# A table of films with (010) faces: ionisation energy, electron affinity and band gap

For each of 7 films with (010) faces, the table gives the ionisation energy, electron affinity and band gap, computed with PW91 using the VASP 6.6.1 code. The structures used here come from an earlier relaxation with PBEsol, a different method from the one used for the values.

```
crystal,crystal structure,film,ionisation energy (eV),electron affinity (eV),band gap (eV)
YTaO4(010),P2/c,16.3 Å,7.670,3.56,4.11
SiSnSeO3(010),–,"9 Å, Se at the surface",5.501,4.79,0.71
Ge2SnTe2Se(010),Cm,6.3 Å,4.661,4.24,0.42
Ga3SbAs2(010),Imm2,18.5 Å,4.584,4.09,0.50
GeSnO4(010),P2_1/c,9.3 Å,8.159,6.37,1.79
CdAs(010),Pbca,11.7 Å,4.659,4.17,0.49
HfSiO4(010),Cmmm,13.0 Å,7.274,5.70,1.57
```

On the whole, crystals with a larger band gap also have a higher ionisation energy, though the rule is not strict. The trend is not without exceptions. The band gap of Ga3SbAs2(010) is larger than that of Ge2SnTe2Se(010), 0.50 eV compared with 0.42 eV, but the ionisation energy of Ga3SbAs2(010) is lower: 4.584 eV against 4.661 eV. If the table is split in two, the 4 crystals that contain oxygen average 7.151 eV in ionisation energy, while the remaining ones average 4.635 eV. For ionisation energy, GeSnO4(010) sits at the upper end of the table with 8.159 eV and Ga3SbAs2(010) at the lower end with 4.584 eV.